## A table of crystals of three elements and their density and volume per atom

Below are calculated density and volume per atom for 11 crystals of three elements. The calculations used PBE and ran in VASP. The mean atomic mass is bookkeeping. It follows from the formula of each crystal.

\begin{tabular}{lrrr}
\hline
crystal & density (g/cm³) & mean atomic mass (u) & volume per atom (Å³) \\
\hline
CdAg2Ge (Heusler) & 8.59 & 100 & 19.361 \\
Co3NiSi4 (P2\_1) & 6.57 & 43 & 10.993 \\
Ta3Fe3S8 (R-3m) & 6.43 & 69 & 17.830 \\
In2CdSe4 (P-42m) & 5.15 & 94 & 30.317 \\
NaInO2 (P4mm) & 4.71 & 42 & 14.975 \\
Si5GeC4 (Cm) & 3.48 & 26 & 12.473 \\
VInO4 (I-4m2) & 4.85 & 38 & 13.107 \\
Ta3NbC4 (C2/c) & 12.63 & 85 & 11.240 \\
Rb2PtF6 (P-3m1) & 5.02 & 53 & 17.645 \\
NiCu2O4 (I4\_1/a) & 5.93 & 36 & 9.991 \\
TiWO5 (I4mm) & 4.16 & 45 & 17.774 \\
\hline
\end{tabular}

In2CdSe4 has the largest volume per atom in the table, at 30.317 Å³. NiCu2O4 has the smallest, at 9.991 Å³. Crystals with a larger volume per atom mostly have a higher mean atomic mass as well. The rule is not strict, though. Not every crystal fits. NaInO2 has a larger volume per atom than Ta3NbC4, 14.975 Å³ against 11.240 Å³. Yet its mean atomic mass is lower, 42 u against 85 u. Si5GeC4 and Co3NiSi4 also go against the trend. Si5GeC4 has the larger volume per atom, 12.473 Å³ against 10.993 Å³. Yet its mean atomic mass is lower, at 26 u against 43 u.